The defect formation energy, maximum shift of a host atom and outward shift of the neighbours of point defects in crystals that contain selenium

The following table gives calculated values for 14 point defects in crystals that contain selenium: the defect formation energy, maximum shift of a host atom and outward shift of the neighbours, obtained with PBE+D3(BJ) in VASP 6.6.1.

```json
[
  {"crystal": "GeSn2Se6", "crystal structure": "C2/m", "defect": "Ge-on-Se antisite (next to 1 Ge and 2 Sn), cell of 27 atoms", "defect formation energy (eV)": 0.340, "max. shift of a host atom (Å)": 0.789, "mean outward shift of neighbours (Å)": 0.2},
  {"crystal": "ZrSnSe4", "crystal structure": "P-3m1", "defect": "Se vacancy (next to 3 Sn), cell of 23 atoms", "defect formation energy (eV)": 1.400, "max. shift of a host atom (Å)": 0.609, "mean outward shift of neighbours (Å)": 0.0},
  {"crystal": "NbSeS", "crystal structure": "P-3m1", "defect": "Nb vacancy, cell of 23 atoms", "defect formation energy (eV)": 4.563, "max. shift of a host atom (Å)": 0.538, "mean outward shift of neighbours (Å)": 0.1},
  {"crystal": "SeS", "crystal structure": "P2", "defect": "S vacancy (next to 2 Se), cell of 23 atoms", "defect formation energy (eV)": 1.163, "max. shift of a host atom (Å)": 0.431, "mean outward shift of neighbours (Å)": -0.4},
  {"crystal": "PtSnSe2S2", "crystal structure": "P2/m", "defect": "Sn vacancy, cell of 23 atoms", "defect formation energy (eV)": 3.974, "max. shift of a host atom (Å)": 0.380, "mean outward shift of neighbours (Å)": 0.0},
  {"crystal": "NbWTeSe3", "crystal structure": "P3m1", "defect": "Se vacancy (site 2 of 3), cell of 23 atoms", "defect formation energy (eV)": 2.701, "max. shift of a host atom (Å)": 0.201, "mean outward shift of neighbours (Å)": 0.2},
  {"crystal": "Sb2TeSe2", "crystal structure": "R3m", "defect": "Sb-on-Te antisite, +2% biaxial strain in the (0001) plane, cell of 35 atoms", "defect formation energy (eV)": 0.689, "max. shift of a host atom (Å)": 0.153, "mean outward shift of neighbours (Å)": -0.1},
  {"crystal": "PtSnSe3S", "crystal structure": "P3m1", "defect": "Sn vacancy, cell of 23 atoms", "defect formation energy (eV)": 3.915, "max. shift of a host atom (Å)": 0.143, "mean outward shift of neighbours (Å)": 0.0},
  {"crystal": "W4TeSe7", "crystal structure": "Cm", "defect": "Se vacancy (site 3 of 7), cell of 23 atoms", "defect formation energy (eV)": 3.322, "max. shift of a host atom (Å)": 0.118, "mean outward shift of neighbours (Å)": -0.1},
  {"crystal": "ZrHf3Se8", "crystal structure": "P2/m", "defect": "Hf vacancy (site 1 of 3), cell of 23 atoms", "defect formation energy (eV)": 7.134, "max. shift of a host atom (Å)": 0.115, "mean outward shift of neighbours (Å)": -0.1},
  {"crystal": "VMoSe2S2", "crystal structure": "P3m1", "defect": "Mo vacancy, cell of 23 atoms", "defect formation energy (eV)": 5.774, "max. shift of a host atom (Å)": 0.099, "mean outward shift of neighbours (Å)": 0.0},
  {"crystal": "WSeS", "crystal structure": "P-6m2", "defect": "S vacancy (site 2 of 2), cell of 35 atoms", "defect formation energy (eV)": 3.610, "max. shift of a host atom (Å)": 0.042, "mean outward shift of neighbours (Å)": 0.0},
  {"crystal": "Ga4Se3S", "crystal structure": "P3m1", "defect": "Se-on-S antisite, cell of 32 atoms", "defect formation energy (eV)": 0.264, "max. shift of a host atom (Å)": 0.041, "mean outward shift of neighbours (Å)": 0.0},
  {"crystal": "PtSeS", "crystal structure": "P3m1", "defect": "S-on-Se antisite, cell of 27 atoms", "defect formation energy (eV)": -0.127, "max. shift of a host atom (Å)": 0.033, "mean outward shift of neighbours (Å)": 0.0}
]
```

Of the crystals in the table, the Hf vacancy in ZrHf3Se8 has the highest defect formation energy (7.134 eV) and the S-on-Se antisite in PtSeS has the lowest defect formation energy (-0.127 eV). Sorting the crystals by defect formation energy leaves the outward shift of the neighbours without any clear order, so the two appear unrelated in this set. The defects are neutral, and their energies are for atoms exchanged with the pure elements.